The Fermi velocity and density of states near the Fermi level shown here for 12 crystals that contain silicon were not measured but calculated, with r2SCAN as implemented in GPAW. Values of the mean atomic mass were taken from the chemical formula and did not come from the calculations.

| crystal | structure | mean Fermi velocity (×10⁵ m/s) | mean atomic mass (u) | DOS within 0.2 eV of the Fermi level (states/eV per atom) |
|---|---|---|---|---|
| Ru2ReSi | Heusler | 2.54 | 104.11 | 0.8 |
| ZrSiC2 | P4/mmm | 7.25 | 35.83 | 0.2 |
| HfTiSiC | R3m | 5.06 | 66.61 | 0.4 |
| FeSi2 | fluorite | 4.33 | 37.34 | 0.8 |
| HfTiSi2 | R-3m | 4.36 | 70.63 | 0.2 |
| CoSi | rock salt | 4.94 | 43.51 | 0.7 |
| Pt2Si | I4/mmm | 11.21 | 139.41 | 0.2 |
| PdMoSi | half-Heusler | 1.92 | 76.82 | 0.4 |
| SiGeSn2 | P3m1 | 4.26 | 84.53 | 0.2 |
| TiSi | I-4m2 | 4.12 | 37.98 | 0.4 |
| GaSi | zinc blende | 7.86 | 48.90 | 0.6 |
| RuMoSi | half-Heusler | 3.39 | 75.03 | 0.2 |

The highest Fermi velocity in the table was found for Pt2Si (11.21 ×10⁵ m/s), the lowest for PdMoSi (1.92 ×10⁵ m/s). Within this set of crystals, the Fermi velocity and the mean atomic mass showed no clear connection. With values of Fermi velocity of 4.33 ×10⁵ m/s and 4.26 ×10⁵ m/s, FeSi2 and SiGeSn2 were almost alike in this respect, yet their mean atomic mass was clearly different: 37.34 u for FeSi2 and 84.53 u for SiGeSn2.